**Calculated maximum atomic spin moment and maximum gap near the Fermi level of point defects in crystals that contain indium**

This table contains 6 point defects in crystals that contain indium. Their maximum atomic spin moment and maximum gap near the Fermi level were computed in CP2K with PBE+D3. Before the values were calculated, the structures were relaxed with PBE.

| crystal | crystal structure | defect | max. spin moment of an atom (μB) | max. gap near the Fermi level (eV) |
|---|---|---|---|---|
| Al2GaInO6 | R3 | Cd-doped, cell of 40 atoms | 0.12 | 2.7 |
| AlInO3 | R3m | In vacancy, cell of 34 atoms | 0.44 | 1.8 |
| AlInP2 | R3m | Pb-doped, cell of 28 atoms | 0.27 | 0.8 |
| Ga3InP4 | R3m | Ga vacancy (site 3 of 3), cell of 31 atoms | 0.45 | 0.7 |
| Ga5InN6 | Cm | C-doped, cell of 36 atoms | 0.51 | 0.4 |
| GaInN2 | Pmc2_1 | Ga vacancy, cell of 31 atoms | 0.74 | 0.3 |

A tendency is seen for the maximum atomic spin moment to fall as the maximum gap near the Fermi level rises: a larger maximum gap near the Fermi level mostly goes with a smaller maximum atomic spin moment. One exception is given by the In vacancy in AlInO3, whose maximum gap near the Fermi level (1.8 eV) is larger than that of Pb-doped AlInP2 (0.8 eV) while its maximum atomic spin moment (0.44 μB) is larger than that of Pb-doped AlInP2 (0.27 μB).

Among the crystals, 3 contain aluminium. Their mean maximum gap near the Fermi level is 1.8 eV, against 0.5 eV for the remainder. The largest maximum gap near the Fermi level in the table is found for Cd-doped Al2GaInO6 (2.7 eV), the smallest for the Ga vacancy in GaInN2 (0.3 eV).